For 6 films with (010) faces, the band gap, ionisation energy and electron affinity were calculated with PBEsol using VASP. The results are tabulated below.

```json
[
  {"crystal": "CaF2(010)", "crystal structure": "Pnma", "film": "3.6 Å", "band gap (eV)": 7.647, "ionisation energy (eV)": 9.25, "electron affinity (eV)": 1.6},
  {"crystal": "SiGe(010)", "crystal structure": "Imm2", "film": "5.9 Å, H-capped", "band gap (eV)": 1.320, "ionisation energy (eV)": 4.66, "electron affinity (eV)": 3.3},
  {"crystal": "Si5Ge(010)", "crystal structure": "Imm2", "film": "17.4 Å, H-capped", "band gap (eV)": 0.706, "ionisation energy (eV)": 4.51, "electron affinity (eV)": 3.8},
  {"crystal": "SiGeO4(010)", "crystal structure": "Pc", "film": "5.1 Å", "band gap (eV)": 4.229, "ionisation energy (eV)": 8.28, "electron affinity (eV)": 4.1},
  {"crystal": "SnS(010)", "crystal structure": "Pnma", "film": "8.1 Å", "band gap (eV)": 1.072, "ionisation energy (eV)": 5.14, "electron affinity (eV)": 4.1},
  {"crystal": "TiO2(010)", "crystal structure": "Pnma", "film": "7.5 Å", "band gap (eV)": 3.313, "ionisation energy (eV)": 7.75, "electron affinity (eV)": 4.4}
]
```

Crystals with a higher ionisation energy mostly had a larger band gap as well. SnS(010) and SiGe(010) went against this tendency. SnS(010) had the higher ionisation energy (5.14 eV against 4.66 eV), yet its band gap (1.072 eV) was smaller than that of SiGe(010) (1.320 eV). The largest band gap in the table belonged to CaF2(010) (7.647 eV), the smallest to Si5Ge(010) (0.706 eV).